# Static permittivity, band gap, volume per atom and refractive index for a set of crystals that contain calcium

The static permittivity, band gap, volume per atom and refractive index listed here for 7 crystals that contain calcium are calculated values (PBEsol, VASP).

\begin{tabular}{lrrrrr}
\hline
crystal & structure & static relative permittivity & band gap (eV) & volume per atom (Å³) & long-wavelength refractive index \\
\hline
SrCaF4 & R-3m & 7.94 & 6.8 & 14.645 & 1.517 \\
CaBrCl & P-42\_1m & 7.66 & 4.7 & 30.284 & 1.748 \\
CaO2 & I4/mmm & 20.31 & 2.9 & 11.912 & 1.870 \\
SrCa3Se4 & Pm-3m & 12.64 & 1.9 & 26.583 & 2.396 \\
CaTe & P6\_3/mmc & 8.35 & 1.8 & 38.610 & 2.263 \\
Ca2PBr & R-3m & 12.91 & 1.4 & 26.218 & 2.430 \\
CaCu2O2 & I4\_1/amd & 22.76 & 1.4 & 12.872 & 2.604 \\
\hline
\end{tabular}

On the whole, the static permittivity is lower for crystals whose volume per atom is larger. Not every pair fits. Although the volume per atom of SrCa3Se4 is larger than that of SrCaF4 (26.583 Å³, 14.645 Å³), its static permittivity, 12.64, is higher than the 7.94 of SrCaF4. No crystal in the table exceeds CaTe in volume per atom (38.610 Å³), and none falls below CaO2 (11.912 Å³).

PBEsol tends to give band gaps below the measured values.